Volume per atom and net spin moment per atom for a set of crystals of three elements

Using VASP 6.6.1 with r2SCAN+rVV10, I obtained volume per atom and net spin moment per atom for 9 crystals of three elements. These are listed in the table. The mean atomic mass is given by the formula and was not part of the calculations.

```
crystal           structure  volume per atom (Å³)  net moment per atom (μB)  mean atomic mass (u)
NaVO2                  C2/m                 10.15                      0.00                  26.5
KCoF3      cubic perovskite                 12.96                      0.60                  31.0
NiSb2F12                P-1                 12.37                      0.13                  35.3
FePS3                  C2/m                 19.32                      0.00                  36.6
TaVO4                  R-3m                  9.75                      0.33                  49.3
Re2Cl5O4                 P1                 21.30                      0.09                  55.8
ReTe2Cl12               P-1                 26.75                      0.20                  57.8
MnBiO3                   R3                 12.13                      0.20                  62.4
ReWTe4                P-3m1                 25.98                      0.16                 146.7
```

In this table, knowing the net spin moment per atom of a crystal tells me little about its mean atomic mass.